### Crystals of space group R-3m that contain platinum: lattice parameter a and density

Table contents: lattice parameter a and density of 8 crystals of space group R-3m that contain platinum, from MEAM calculations performed with LAMMPS 22 Jul 2025. The mean atomic mass column is obtained from composition alone, not from the calculations.

```
crystal  a (Å)  mean atomic mass (u)  density (g/cm³)
AlPt     2.949                111.03           12.507
CoPt     2.683                127.01           15.484
TiPt     2.854                121.47           12.676
Cu6Pt    2.604                 82.34           10.929
CuPt     2.669                129.31           15.541
Ni3Pt    2.602                 92.79           12.608
NiPt     2.663                126.89           15.969
FePt     2.696                125.46           15.336
```

Mean atomic mass and lattice parameter a show no systematic correlation here. AlPt has the largest lattice parameter a in the table (2.949 Å), and Ni3Pt has the smallest lattice parameter a (2.602 Å).